For 12 crystals that contain nitrogen, the volume per atom and formation energy were calculated with PBEsol using Quantum ESPRESSO 7.5, and the results are collected in the following table. The mean atomic mass follows from the chemical formula alone and is not a result of the calculations.

| crystal | volume per atom (Å³) | mean atomic mass (u) | formation energy (eV/atom) |
|---|---|---|---|
| AlIn2AsN2 (Imm2) | 17.1 | 59.93 | −0.278 |
| MgCdNF (P3m1) | 15.3 | 42.43 | −0.961 |
| YScInN3 (Cmmm) | 12.8 | 48.45 | −1.220 |
| TaNb2N5 (Cmc2_1) | 12.7 | 54.60 | −1.067 |
| Hf4CN3 (C2/m) | 11.6 | 96.00 | −1.765 |
| Sc3AlInN5 (I4mm) | 11.0 | 34.67 | −1.408 |
| ZrTiCN (R3m) | 10.9 | 41.28 | −1.428 |
| Sc2Ga2InN5 (R3m) | 10.7 | 41.42 | −0.845 |
| Ta2Nb2VN5 (P-6m2) | 10.2 | 66.87 | −1.340 |
| Ti3Nb2N5 (R-3m) | 9.8 | 39.94 | −1.660 |
| ZrHfV4N6 (C2/m) | 9.6 | 46.46 | −1.390 |
| B3PN2 (Imm2) | 7.6 | 15.24 | −0.630 |

Among these crystals, the highest formation energy belongs to AlIn2AsN2 (−0.278 eV/atom) and the lowest formation energy to Hf4CN3 (−1.765 eV/atom). As far as this table shows, the formation energy cannot be told from the volume per atom.